We calculated the volume per atom, density and density of states near the Fermi level of 15 crystals that contain molybdenum with LDA, using GPAW 26.7.0, and the results are collected in the table. The mean atomic mass in the table is taken from the formula rather than from the calculations.

```
crystal    structure  mean atomic mass (u)  volume per atom (Å³)  density (g/cm³)  DOS within 0.2 eV of the Fermi level (states/eV per atom)
RuMoGe         P-6m2                    90                 13.99            10.67                                                      0.359
WMoC2S2           Cm                    61                 11.85             8.60                                                      0.359
NbMoN2         P-6m2                    54                  9.91             9.08                                                      0.384
TiMoN2      P6_3/mmc                    43                  9.42             7.58                                                      0.398
WMo             Cmm2                   140                 15.18            15.31                                                      0.532
WMo           P4/nmm                   140                 15.17            15.32                                                      0.538
TaMo7           C2/m                   107                 15.24            11.61                                                      0.554
AgMo3     Cu3Au type                    99                 15.01            10.94                                                      0.598
Ti2AlMo      Heusler                    55                 15.12             6.01                                                      0.710
VMoSiC          P3m1                    47                 11.46             6.77                                                      0.754
PtMo3     Cu3Au type                   121                 14.78            13.56                                                      0.828
VWMoC           P3m1                    86                 12.49            11.39                                                      0.957
IrMo2       fluorite                   128                 17.25            12.32                                                      0.968
MoN      zinc blende                    55                 11.86             7.70                                                      0.998
Mo3Te          Fm-3m                   104                 15.93            10.82                                                      1.353
```

If we compare the mean atomic mass with the volume per atom, we find that the two rise together for the most part. The tendency does not always hold. For RuMoGe the mean atomic mass is 90 u, for Ti2AlMo it is 55 u. The volume per atom of RuMoGe is 13.99 Å³, which is smaller than the 15.12 Å³ of Ti2AlMo. Averaged over the 3 crystals that contain nitrogen, the volume per atom comes to 10.40 Å³. For the remaining crystals the mean is 14.46 Å³. Compare NbMoN2 with Ti2AlMo. The mean atomic mass is almost equal (54 u against 55 u), while the volume per atom is 9.91 Å³ for the one and 15.12 Å³ for the other. The volume per atom spans from 9.42 Å³ for TiMoN2 up to 17.25 Å³ for IrMo2.